Results for crystals of space group Fd-3m: elastic constant C11, shear modulus, band gap and Debye temperature

For 11 crystals of space group Fd-3m, the elastic constant C11, shear modulus, band gap and Debye temperature were computed at the PBEsol level in the unnamed code and are listed here.

| crystal | C11 (GPa) | shear modulus (GPa) | band gap (eV) | elastic Debye temperature (K) |
|---|---|---|---|---|
| Sn2Sb2O7 | 277.2 | 74.17 | 2.0 | 465.93 |
| Lu2Hf2O7 | 331.6 | 97.70 | 2.5 | 448.91 |
| Lu2Zr2O7 | 321.5 | 92.03 | 2.2 | 492.07 |
| Sr2NF | 107.9 | 37.98 | 1.4 | 355.88 |
| Ti2Sb2O7 | 306.6 | 77.92 | 1.9 | 538.38 |
| NaIn | 34.6 | 13.14 | 0.0 | 191.61 |
| Lu2Ti2O7 | 365.1 | 105.85 | 2.6 | 556.70 |
| LiAl | 72.0 | 35.02 | 0.0 | 581.30 |
| Lu2Mn2O7 | 375.4 | 117.80 | 1.2 | 573.38 |
| La2Mn2O7 | 286.4 | 89.77 | 0.8 | 548.82 |
| Y2Mn2O7 | 355.9 | 114.52 | 1.2 | 679.17 |

In most cases, the crystals with the higher elastic constant C11 also showed the higher shear modulus. Comparing Ti2Sb2O7 with La2Mn2O7 gave an exception. Ti2Sb2O7 had a higher elastic constant C11, 306.6 GPa against 286.4 GPa, and still a shear modulus that was lower, 77.92 GPa against 89.77 GPa. Replacing one element by heavier members of its group gave the series Lu2Ti2O7 105.85 GPa, Lu2Zr2O7 92.03 GPa, Lu2Hf2O7 97.70 GPa. The shear modulus did not move consistently in either direction.